**Maximum zone-centre phonon frequency without LO shift, volume per atom and minimum optical phonon frequency computed for crystals of space group Cmcm**

The table below lists the maximum zone-centre phonon frequency without LO shift, volume per atom and minimum optical phonon frequency of 17 crystals of space group Cmcm, calculated with PBEsol in the unnamed code.

<table>
<tr><th>crystal</th><th>max. phonon at Γ, no LO shift (cm⁻¹)</th><th>volume per atom (Å³)</th><th>min. optical phonon at Γ (cm⁻¹)</th></tr>
<tr><td>ThFe2SiC</td><td>838.8</td><td>13.7</td><td>103.88</td></tr>
<tr><td>Ti2AlO5</td><td>783.7</td><td>10.7</td><td>139.29</td></tr>
<tr><td>NaMgPO3</td><td>768.1</td><td>12.9</td><td>-810.11</td></tr>
<tr><td>CaRuO3</td><td>661.6</td><td>10.9</td><td>90.41</td></tr>
<tr><td>K2PbO3</td><td>620.4</td><td>18.7</td><td>-102.59</td></tr>
<tr><td>Tl2PbO3</td><td>527.6</td><td>19.2</td><td>-67.55</td></tr>
<tr><td>Al3NiCuIr</td><td>405.8</td><td>13.0</td><td>-86.16</td></tr>
<tr><td>Al3NiCuRu</td><td>404.9</td><td>12.9</td><td>-63.85</td></tr>
<tr><td>ThKCuS3</td><td>334.5</td><td>24.3</td><td>45.35</td></tr>
<tr><td>ZrCu2</td><td>209.2</td><td>15.1</td><td>59.00</td></tr>
<tr><td>Sn</td><td>201.3</td><td>37.7</td><td>17.16</td></tr>
<tr><td>ZrSn2</td><td>198.2</td><td>22.4</td><td>72.82</td></tr>
<tr><td>TlAg2I3</td><td>170.1</td><td>34.8</td><td>18.17</td></tr>
<tr><td>ThAu</td><td>133.5</td><td>25.1</td><td>58.41</td></tr>
<tr><td>InCl</td><td>131.7</td><td>27.6</td><td>24.16</td></tr>
<tr><td>InBr</td><td>99.7</td><td>30.3</td><td>23.09</td></tr>
<tr><td>InI</td><td>88.1</td><td>34.6</td><td>23.57</td></tr>
</table>

Crystals with a higher maximum zone-centre phonon frequency without LO shift tend to have a smaller volume per atom. An exception is Sn: its maximum zone-centre phonon frequency without LO shift (201.3 cm⁻¹) is higher than that of InCl (131.7 cm⁻¹), yet its volume per atom (37.7 Å³) is larger than that of InCl (27.6 Å³). Another departure concerns ThFe2SiC, whose maximum zone-centre phonon frequency without LO shift of 838.8 cm⁻¹ exceeds the 661.6 cm⁻¹ of CaRuO3, while its volume per atom of 13.7 Å³ is larger than the 10.9 Å³ obtained for CaRuO3. Of all entries, ThFe2SiC shows the highest maximum zone-centre phonon frequency without LO shift, 838.8 cm⁻¹, and InI the lowest, 88.1 cm⁻¹. The mean maximum zone-centre phonon frequency without LO shift is 672.3 cm⁻¹ for the 5 crystals that contain oxygen and 268.0 cm⁻¹ for the rest of the set.

Where a phonon frequency in the table is negative, it stands for an imaginary frequency. This implies that the structure is unstable in the form in which it was computed.